The table below lists 9 films with (10-10) faces. For each crystal it gives the surface energy and density of states near the Fermi level. All values were calculated with PBEsol in VASP.

```
crystal         crystal structure    film  surface energy (J/m²)  DOS within 0.2 eV of the Fermi level (states/eV per atom)
Al2PN(10-10)                 R-3m   3.6 Å                   1.28                                                        0.3
Al2CdPt(10-10)              P-3m1  10.7 Å                   1.00                                                        0.4
Zr2TiN3(10-10)              P-3m1   5.5 Å                   2.87                                                        0.6
TaVC2(10-10)                 R-3m   4.4 Å                   3.90                                                        0.7
V2C(10-10)              CdI2 type   7.5 Å                   3.60                                                        1.0
Ni3Mo2P(10-10)           P6_3/mmc   8.1 Å                   2.86                                                        1.1
InNi3(10-10)             P6_3/mmc  13.7 Å                   1.51                                                        1.1
TiGaNi(10-10)               P-62m   5.8 Å                   2.44                                                        1.2
CoPt(10-10)                  R-3m   6.2 Å                   2.28                                                        1.3
```

The density of states near the Fermi level is highest for CoPt(10-10). Its value is 1.3 states/eV per atom. The density of states near the Fermi level is lowest for Al2PN(10-10). Its value is 0.3 states/eV per atom. We looked for a connection between the surface energy and the density of states near the Fermi level. In this table, none is clearly visible. Look at Zr2TiN3(10-10) and Ni3Mo2P(10-10). They nearly share the same surface energy: 2.87 J/m² against 2.86 J/m². But the density of states near the Fermi level of Zr2TiN3(10-10) is 0.6 states/eV per atom, while that of Ni3Mo2P(10-10) is 1.1 states/eV per atom. Now split the table into two groups. 3 crystals contain nickel. Their mean density of states near the Fermi level is 1.1 states/eV per atom. The remaining crystals have a mean density of states near the Fermi level of 0.7 states/eV per atom.